Volume per atom and density for a set of crystals that contain niobium

Below are 8 crystals that contain niobium with their volume per atom and density, as calculated using the unnamed plane-wave code with PBE. Unlike the other columns, the mean atomic mass is taken from the formula rather than calculated.

| crystal | structure | volume per atom (Å³) | density (g/cm³) | mean atomic mass (u) |
|---|---|---|---|---|
| MgNb2O4 | spinel | 11.80 | 5.5 | 39 |
| Nb2SiO3 | Pc | 12.56 | 5.8 | 44 |
| NbSi | Pmma | 15.72 | 6.4 | 60 |
| NbCl | P4/mmm | 16.41 | 6.5 | 64 |
| NbAs | rock salt | 18.41 | 7.6 | 84 |
| Nb3Sn | P6_3/mmc | 19.02 | 8.7 | 99 |
| Nb2Te | P6/mmm | 21.60 | 8.0 | 104 |
| YbNb2W3 | P6/mmm | 28.22 | 8.9 | 152 |

In this set, the order by volume per atom follows the order by mean atomic mass exactly. Of all entries, YbNb2W3 has the largest volume per atom at 28.22 Å³, while MgNb2O4 has the smallest at 11.80 Å³.